Crystals of space group Pm that contain arsenic: minimum direct gap, effective electron mass, density and mean nearest-neighbour distance

Listed: 15 crystals of space group Pm that contain arsenic, with their minimum direct gap, effective electron mass, density and mean nearest-neighbour distance from r2SCAN calculations in VASP 6.6.1.

```
crystal,minimum direct gap (eV),electron mass (mₑ),density (g/cm³),mean nearest-neighbour distance (Å)
AlIn2As3,0.8,0.06,5.038,2.5337
Zr2As3PS12,1.6,0.87,2.826,2.1630
AlIn3As4,0.6,0.05,5.171,2.5494
Al4SbAs2P,1.0,0.24,3.586,2.4439
ScAlGaInAs4,1.0,0.12,4.511,2.5124
AlIn7AsP7,1.1,0.09,4.598,2.5095
Ag6AsPS8,1.1,0.24,4.771,2.2727
Al4Ga2As3P3,1.7,0.34,3.623,2.3876
Al2In2BiAs3,0.3,0.04,5.375,2.5348
In2AsP,0.5,0.04,5.147,2.5797
AlIn5As5P,0.5,0.04,5.164,2.5656
Zr2SbAs3S12,1.4,0.86,2.896,2.2353
Al2Ga2Sb3As,0.5,0.10,4.791,2.5623
Al3BAs2P2,1.0,0.36,3.287,2.2245
Al3GaSb2AsP,1.1,0.35,4.114,2.4733
```

Average effective electron mass of the 3 crystals that contain sulfur: 0.66 mₑ. Of the others: 0.15 mₑ. Crystals with a larger effective electron mass mostly have a lower density. AlIn3As4 and In2AsP go against this. AlIn3As4 has the larger effective electron mass (0.05 mₑ against 0.04 mₑ), yet its density is higher: 5.171 g/cm³ against 5.147 g/cm³. A further counterexample is Al3GaSb2AsP compared with Al4SbAs2P. Its effective electron mass is larger (0.35 mₑ against 0.24 mₑ), and its density is nevertheless higher (4.114 g/cm³ against 3.586 g/cm³).